**Crystals with the half-Heusler structure: band gap, formation energy, lattice parameter a and density**

In the table, 6 crystals with the half-Heusler structure are given with their band gap, formation energy, lattice parameter a and density, which were obtained from MS0 calculations in VASP 6.6.1.

| crystal | band gap (eV) | formation energy (eV/atom) | a (Å) | density (g/cm³) |
|---|---|---|---|---|
| HfIrAs | 0.000 | -0.9597 | 6.051 | 13.363 |
| HfInAu | 0.525 | -0.6126 | 6.379 | 12.548 |
| ZrIrAs | 0.408 | -1.0173 | 6.092 | 10.530 |
| TiIrAs | 0.790 | -0.9269 | 5.881 | 10.286 |
| ZrInAu | 0.605 | -0.7291 | 6.432 | 10.060 |
| TiInAu | 0.536 | -0.4866 | 6.258 | 9.748 |

For TiIrAs, a band gap of 0.790 eV is calculated, which is the largest in the table. The smallest band gap is that of HfIrAs, 0.000 eV. Density and band gap tend to run in opposite directions: where the density is higher, the band gap is mostly smaller. An exception is found for TiIrAs and TiInAu: the density of TiIrAs is higher (10.286 g/cm³ against 9.748 g/cm³), yet its band gap is larger (0.790 eV against 0.536 eV).